# Mean nearest-neighbour distance, formation energy and density of states near the Fermi level of crystals of space group P-6m2

The table below lists 7 crystals of space group P-6m2 with their mean nearest-neighbour distance, formation energy and density of states near the Fermi level, all calculated with PBE in GPAW.

```
crystal       mean nearest-neighbour distance (Å)  formation energy (eV/atom)  DOS within 0.2 eV of the Fermi level (states/eV per atom)
Ba2Hf2Te3Se3                                2.962                     -1.3493                                                      0.259
Ta2NbN3                                     2.233                     -1.1466                                                      0.052
SrInP                                       2.960                     -0.5032                                                      0.414
Ta3GeS4O                                    2.351                     -0.4083                                                      0.374
InCuSn2                                     2.783                      0.0522                                                      0.475
Zr7Nb2                                      2.929                      0.0804                                                      1.200
WMoSb2                                      2.741                      0.4649                                                      0.522
```

Among these crystals, WMoSb2 has the highest formation energy, at 0.4649 eV/atom, and Ba2Hf2Te3Se3 the lowest formation energy, at -1.3493 eV/atom. There is a general tendency for the density of states near the Fermi level to be higher in crystals whose formation energy is higher. Not every pair follows this. Although Ta2NbN3 has a higher formation energy than Ba2Hf2Te3Se3 (-1.1466 eV/atom against -1.3493 eV/atom), its density of states near the Fermi level is lower (0.052 states/eV per atom against 0.259 states/eV per atom).